UPET 0.3.1 was used to compute the distance to the site's neighbours and change in volume per atom of 7 point defects in crystals that contain carbon with PET-OMAD-S. The table collects the results.

| crystal | crystal structure | defect | mean distance to neighbours (Å) | change in volume (%) |
|---|---|---|---|---|
| LiC | Immm | 25% Mg, −1.5% biaxial strain in the (100) plane | 2.16 | -2.370 |
| ZrTa2C3 | P-3m1 | Ti-doped, cell of 24 atoms | 2.21 | -0.663 |
| Sc3PbC | P4/mmm | 12.5% N, −1.5% biaxial strain in the (001) plane | 2.24 | -0.282 |
| TaSi4C5 | P3m1 | P-doped, cell of 40 atoms | 2.24 | 2.333 |
| Si3Ge4Sn2C | Imm2 | 12.5% Bi | 2.64 | 3.841 |
| AlW3C2 | P6_3/mmc | 25% Ga | 2.88 | -0.056 |
| Zr5Al2C3 | R-3m | 16.7% Sn | 3.18 | 0.555 |

Crystals with a larger change in volume per atom mostly have a larger distance to the site's neighbours as well. The rule is not strict, though. P-doped TaSi4C5 and AlW3C2 with 25% Ga go against the trend. The change in volume per atom is 2.333 % for P-doped TaSi4C5 and -0.056 % for AlW3C2 with 25% Ga. But the distance to the site's neighbours is 2.24 Å for P-doped TaSi4C5 and 2.88 Å for AlW3C2 with 25% Ga, so it is smaller for P-doped TaSi4C5. At the top for distance to the site's neighbours stands Zr5Al2C3 with 16.7% Sn, with 3.18 Å. At the bottom stands LiC with 25% Mg, with 2.16 Å.